### Point defects in crystals that contain scandium: maximum atomic spin moment and change in volume per atom

The table below lists the maximum atomic spin moment and change in volume per atom of 9 point defects in crystals that contain scandium, as calculated with PBE in Quantum ESPRESSO.

```
crystal     crystal structure                                         defect  max. spin moment of an atom (μB)  change in volume (%)
ScN                 rock salt                      V-doped, cell of 32 atoms                              0.82                 -1.89
ScGaO3                    R3c                     Hg-doped, cell of 40 atoms                              0.12                  3.77
ScInO3                    R32                     Hg-doped, cell of 40 atoms                              0.13                  0.98
ScBO3                    R-3c                                        8.33% N                              0.40                  1.16
Sc2Si2O7                 C2/m                     Sb-doped, cell of 33 atoms                              0.17                  3.01
NaScAg2As2              P-62m                     Zr-doped, cell of 36 atoms                              0.22                  0.06
ScS                      R-3m  25% Ti, +3% biaxial strain in the (111) plane                              0.92                 -1.73
ScAlO3                    R3c                                         25% Pb                              0.15                 11.35
ScAlCl6                   R-3                     Ge-doped, cell of 32 atoms                              0.20                  1.66
```

In this set, the change in volume per atom is largest for ScAlO3 with 25% Pb and smallest for V-doped ScN, with values of 11.35 % and -1.89 %. A larger change in volume per atom tends to go with a smaller maximum atomic spin moment in this table. Sb-doped Sc2Si2O7 and Hg-doped ScInO3 run against this tendency. Although Sb-doped Sc2Si2O7 has the larger change in volume per atom (3.01 %, compared with 0.98 % for Hg-doped ScInO3), its maximum atomic spin moment of 0.17 μB is larger than the 0.13 μB of Hg-doped ScInO3.